The values below were calculated, not measured. They cover change in volume per atom, distance to the site's neighbours and maximum gap near the Fermi level for 13 selenium-doped crystals and were obtained with PBE in VASP.

```
crystal    crystal structure                                                                defect  change in volume (%)  mean distance to neighbours (Å)  max. gap near the Fermi level (eV)
CsCl               rock salt                                            Se-doped, cell of 32 atoms                  1.08                           3.6356                               3.425
Cs2LiCl3                Cmcm                                            Se-doped, cell of 24 atoms                  2.04                           2.5603                               3.335
TlI                rock salt                                            Se-doped, cell of 32 atoms                 -3.14                           3.1955                               1.947
ZnS                      R3m                                            Se-doped, cell of 32 atoms                  1.10                           2.4454                               1.940
Al5GaP6                   Cm                                            Se-doped, cell of 36 atoms                  0.74                           2.5473                               1.757
Al2AsP                  P3m1  Se-doped, +1.2% biaxial strain in the (0001) plane, cell of 36 atoms                 -0.19                           2.5729                               1.583
NaAgCl2                 P2/m                                            Se-doped, cell of 24 atoms                  1.20                           2.7654                               1.556
GaP                    I-4m2   Se-doped, +2.4% biaxial strain in the (001) plane, cell of 32 atoms                  0.71                           2.5799                               1.134
ZnTe             zinc blende                                            Se-doped, cell of 32 atoms                 -1.33                           2.5314                               1.034
Mg2Cd3Te5                R3m                                            Se-doped, cell of 30 atoms                 -1.29                           2.7159                               0.969
Al3InAs3P                R3m                                            Se-doped, cell of 48 atoms                  0.57                           2.5852                               0.685
Al2SbAs                  R3m                                            Se-doped, cell of 28 atoms                 -1.35                           2.5848                               0.676
InP                     Imm2   Se-doped, −1.2% biaxial strain in the (110) plane, cell of 32 atoms                  1.68                           2.7433                               0.314
```

The distance to the site's neighbours ranged from 2.4454 Å for Se-doped ZnS to 3.6356 Å for Se-doped CsCl. Across these crystals, the change in volume per atom showed no clear dependence on the distance to the site's neighbours.

A mean distance to the site's neighbours of 2.9871 Å was found for the 3 crystals that contain chlorine, and of 2.6502 Å for the others. Se-doped Cs2LiCl3 and Se-doped ZnTe had nearly the same distance to the site's neighbours (2.5603 Å and 2.5314 Å) but clearly different change in volume per atom: 2.04 % against -1.33 %.